# Results for crystals of two elements: bulk modulus and isotopically pure lattice thermal conductivity at 300 K

For 14 crystals of two elements, the bulk modulus and isotopically pure lattice thermal conductivity at 300 K were calculated with PET-MAD-S 1.6+D3(BJ) using UPET 0.3.1, and the results are given below.

| crystal | bulk modulus (GPa) | lattice thermal conductivity at 300 K, single isotopes (W/(m K)) |
|---|---|---|
| SrO (rock salt) | 93 | 15.1 |
| CaF2 (fluorite) | 88 | 9.6 |
| SrF2 (fluorite) | 75 | 9.8 |
| AlAs (zinc blende) | 70 | 90.8 |
| InP (wurtzite) | 67 | 66.4 |
| MgTe (rock salt) | 47 | 6.9 |
| HfSe2 (CdI2 type) | 41 | 6.0 |
| SnS2 (CdI2 type) | 40 | 10.5 |
| CdTe (zinc blende) | 40 | 5.6 |
| SnSe2 (CdI2 type) | 37 | 5.5 |
| HfS2 (CdI2 type) | 37 | 11.7 |
| SrTe (rock salt) | 37 | 11.2 |
| MgTe (wurtzite) | 36 | 13.2 |
| AsP5 (Cm) | 24 | 19.2 |

In these results, isotopically pure lattice thermal conductivity at 300 K and bulk modulus did not appear to be related in any clear way. At 93 GPa, SrO showed the highest bulk modulus of the table. AsP5 showed the lowest bulk modulus, at 24 GPa.